# Calculated elastic constant C11, linear thermal expansion coefficient at 300 K and Young's modulus for crystals of space group P4/mmm

The table below lists the elastic constant C11, linear thermal expansion coefficient at 300 K and Young's modulus of 11 crystals of space group P4/mmm, all calculated with PBEsol in VASP.

```
crystal,C11 (GPa),linear thermal expansion at 300 K (×10⁻⁶/K),Young's modulus (GPa)
HfTa3C4,596.5,5.33,536.19
GaAlN2,545.7,9.00,441.85
ZrTiC2,465.9,6.26,420.12
TaMo3,464.4,4.95,304.47
AgRu3,454.8,10.09,302.13
NbMo3,397.6,5.13,292.86
AlPt5P,336.9,9.68,230.17
Al3Cu2Ru,244.7,12.22,216.82
MgCdO2,250.3,17.00,182.85
LuBi2ClO4,181.3,14.57,107.55
Hg2Pt,166.9,9.92,86.08
```

The elastic constant C11 ranged from 166.9 GPa for Hg2Pt to 596.5 GPa for HfTa3C4, so these two crystals had the lowest and the highest elastic constant C11 in the set. On the whole, the elastic constant C11 was higher where the Young's modulus was higher, although the tendency was not strict. Against this tendency, Al3Cu2Ru had a higher Young's modulus than MgCdO2 (216.82 GPa against 182.85 GPa) but an elastic constant C11 that was lower (244.7 GPa against 250.3 GPa).